For this exercise we took 9 crystals that contain tin and calculated their mean nearest-neighbour distance and density with MACE-MPA-0, using MACE. The results are in the table. The mean atomic mass in the table was not a result of the calculations. It followed directly from the chemical formula.

\begin{tabular}{lrrrr}
\hline
crystal & structure & mean atomic mass (u) & mean nearest-neighbour distance (Å) & density (g/cm³) \\
\hline
Si4GeSn & P-1 & 50.6 & 2.41 & 3.6 \\
BaSc2SnO6 & R32 & 44.2 & 2.07 & 5.2 \\
BaSr2Zr2SnO9 & Cmmm & 50.5 & 2.25 & 5.7 \\
MnAu2Sn & Heusler & 141.9 & 2.91 & 12.5 \\
Ni2Pd4Sn3 & Amm2 & 99.9 & 2.63 & 10.1 \\
CeSnO4 & P4/mmm & 53.8 & 2.28 & 7.1 \\
Si3Sn & P3 & 50.7 & 2.43 & 3.5 \\
ZnSnN2 & R-3m & 53.0 & 2.25 & 7.5 \\
Si3Sn & P2\_1/m & 50.7 & 2.44 & 3.6 \\
\hline
\end{tabular}

The mean nearest-neighbour distance was largest for MnAu2Sn at 2.91 Å and smallest for BaSc2SnO6 at 2.07 Å. Next we compared the mean nearest-neighbour distance with the mean atomic mass. Crystals with a larger mean nearest-neighbour distance mostly had a higher mean atomic mass as well, though not in every case. The trend breaks for Si4GeSn and ZnSnN2. Although the mean nearest-neighbour distance of Si4GeSn is larger (2.41 Å, compared with 2.25 Å for ZnSnN2), the mean atomic mass of Si4GeSn is lower (50.6 u, compared with 53.0 u).